### Results for sodium-doped crystals: maximum gap near the Fermi level and maximum atomic spin moment

Below are 11 sodium-doped crystals with their maximum gap near the Fermi level and maximum atomic spin moment, each calculated with HSE06 using the unnamed code.

```
crystal    crystal structure                      defect  max. gap near the Fermi level (eV)  max. spin moment of an atom (μB)
SiO2                P4_2/mnm  Na-doped, cell of 48 atoms                                 6.2                             0.354
Ta2O5                   C2/c  Na-doped, cell of 28 atoms                                 2.3                             1.325
SrO2                    Cmcm  Na-doped, cell of 48 atoms                                 3.0                             0.340
BaSi2                   Pnma  Na-doped, cell of 24 atoms                                 0.4                             0.160
Ca2Nb2O7               Fd-3m  Na-doped, cell of 44 atoms                                 2.2                             0.465
MgSiN2                Pna2_1  Na-doped, cell of 32 atoms                                 3.9                             0.471
TiO2                I4_1/amd  Na-doped, cell of 54 atoms                                 2.9                             0.343
MgSe                wurtzite  Na-doped, cell of 36 atoms                                 3.2                             0.178
GeO2                P4_2/mnm  Na-doped, cell of 48 atoms                                 2.1                             0.554
Mg2AlAgS4              I-42m  Na-doped, cell of 40 atoms                                 3.2                             0.070
ZrO2                  P2_1/c  Na-doped, cell of 24 atoms                                 2.9                             0.846
```

The table reveals no clear link between the maximum gap near the Fermi level and the maximum atomic spin moment. No crystal here exceeds Na-doped SiO2 in maximum gap near the Fermi level (6.2 eV), and none falls below Na-doped BaSi2 (0.4 eV).